## Mean nearest-neighbour distance and surface energy for a set of films that contain titanium

The table below lists the mean nearest-neighbour distance and surface energy of 9 films that contain titanium, all calculated with MACE-MPA-0 in MACE.

| crystal | crystal structure | film | mean nearest-neighbour distance (Å) | surface energy (J/m²) |
|---|---|---|---|---|
| CaTiTeO2(11-20) | P3m1 | 3.7 Å | 2.09 | 0.243 |
| Ti3O5(001) | Cmcm | 9.9 Å | 1.89 | 0.845 |
| TiMo3CN(010) | Imm2 | 8.5 Å | 2.06 | 2.039 |
| TiSb2(101) | I4/mcm | 11.0 Å | 2.82 | 0.810 |
| Zr2TiN3(001) | Immm | 14.1 Å | 2.18 | 2.304 |
| TiTa2C3(001) | Immm | 14.1 Å | 2.17 | 3.177 |
| Ti3MoN2(010) | Imm2 | 8.3 Å | 2.01 | 1.940 |
| TiGe2(001) | Fddd | 8.8 Å | 2.62 | 1.414 |
| LiTiO2(110) | P4/mmm | 4.2 Å | 2.00 | 0.526 |

The mean nearest-neighbour distance is largest for TiSb2(101), at 2.82 Å, and smallest for Ti3O5(001), at 1.89 Å. Knowing the surface energy of a crystal in this table does not say much about its mean nearest-neighbour distance.